The heat capacity at 300 K, entropy at 298 K and Debye temperature of 9 crystals with the Heusler structure are given in the table below. None of these values is measured: each was calculated with PET-OMAD-S in UPET.

```
crystal  isobaric heat capacity at 300 K (J/(K·mol of atoms))  entropy at 298 K (J/(K·mol of atoms))  elastic Debye temperature (K)
HfAlNi2                                                 23.88                                     34                            309
V2RuW                                                   23.06                                     27                            441
ZrAlCu2                                                 23.94                                     34                            324
LuRu2Sn                                                 24.31                                     36                            325
TiAlNi2                                                 23.39                                     30                            458
ZrAlNi2                                                 23.94                                     34                            320
TiTaMo2                                                 23.80                                     33                            237
YInCu2                                                  24.92                                     40                            278
LiIn2Ir                                                 23.93                                     36                            247
```

- Broadly speaking, the heat capacity at 300 K and the entropy at 298 K rise together, though there are some exceptions.
- One exception concerns ZrAlCu2 and LiIn2Ir. The heat capacity at 300 K is higher for ZrAlCu2 (23.94 J/(K·mol of atoms)) than for LiIn2Ir (23.93 J/(K·mol of atoms)), while the entropy at 298 K of ZrAlCu2, at 34 J/(K·mol of atoms), is lower than that of LiIn2Ir, at 36 J/(K·mol of atoms).
- The entropy at 298 K ranges from 27 J/(K·mol of atoms) for V2RuW up to 40 J/(K·mol of atoms) for YInCu2.